This brief covers 9 crystals of space group I4/mmm. The volume per atom and density of states near the Fermi level in the table come from my r2SCAN+SOC calculations in the unnamed plane-wave code. The mean atomic mass needs no calculation. It is fixed by the formula.

| crystal | volume per atom (Å³) | mean atomic mass (u) | DOS within 0.2 eV of the Fermi level (states/eV per atom) |
|---|---|---|---|
| Ti3MoC4 | 10.108 | 36 | 0.29 |
| Ti4CN2 | 10.996 | 33 | 0.59 |
| Hf4CN2 | 13.517 | 108 | 0.45 |
| Zr4CN2 | 14.205 | 58 | 0.49 |
| CuPt8 | 14.918 | 180 | 1.13 |
| TiGa2 | 15.974 | 62 | 0.58 |
| TaNb2W5 | 16.567 | 161 | 0.44 |
| Au3Pt | 16.788 | 196 | 0.34 |
| SrAg2Ge2 | 21.483 | 90 | 0.29 |

The volume per atom is largest for SrAg2Ge2 and smallest for Ti3MoC4, at 21.483 Å³ and 10.108 Å³ respectively. The volume per atom and the mean atomic mass tend to rise together in this table. SrAg2Ge2 and CuPt8 do not fit the tendency. With 21.483 Å³ against 14.918 Å³, SrAg2Ge2 has the larger volume per atom, while its mean atomic mass of 90 u is lower than the 180 u of CuPt8. The crystals that contain carbon, 4 in number, average 12.207 Å³ in volume per atom, while the rest average 17.146 Å³. Replacing one element by the next in its group does not move the volume per atom in a single direction: Ti4CN2 10.996 Å³, Zr4CN2 14.205 Å³, Hf4CN2 13.517 Å³.